### Calculated distance to the site's neighbours, substitution energy and change in volume per atom for point defects in crystals that contain arsenic

The table below lists 7 point defects in crystals that contain arsenic with their distance to the site's neighbours, substitution energy and change in volume per atom. All of these values come from HSE06 calculations run in VASP.

| crystal | crystal structure | defect | mean distance to neighbours (Å) | substitution energy (eV) | change in volume (%) |
|---|---|---|---|---|---|
| Ba2MgAs2 | Cmc2_1 | Sr-doped, cell of 30 atoms | 3.28 | −0.024 | −0.932 |
| CdGeAs2 | I-42d | Bi-doped, cell of 40 atoms | 2.74 | 1.356 | 1.562 |
| AlCdAsSe | R3m | Hg-doped, cell of 28 atoms | 2.66 | 2.560 | 1.795 |
| AlAs | zinc blende | Bi-doped, cell of 54 atoms | 2.64 | 1.704 | 1.258 |
| Mg2Si2AsP3 | C2 | Sb-doped, cell of 64 atoms | 2.63 | 0.927 | 0.767 |
| AlInAs2 | P3m1 | Mg-doped, cell of 36 atoms | 2.60 | 0.716 | 0.662 |
| Zn2Si2As3P | C2 | S-doped, cell of 32 atoms | 2.41 | 0.994 | 0.463 |

The substitution energy spans from −0.024 eV for Sr-doped Ba2MgAs2 up to 2.560 eV for Hg-doped AlCdAsSe. The change in volume per atom and the substitution energy mostly go up together here. Where the change in volume per atom is larger, the substitution energy is usually higher too. Bi-doped CdGeAs2 and Bi-doped AlAs go against the trend. Bi-doped CdGeAs2 has the larger change in volume per atom of the two (1.562 % versus 1.258 %), but its substitution energy of 1.356 eV is lower than the 1.704 eV we get for Bi-doped AlAs. A quick split helps here: the 3 crystals that contain aluminium come to 1.660 eV in mean substitution energy, the others to 0.813 eV.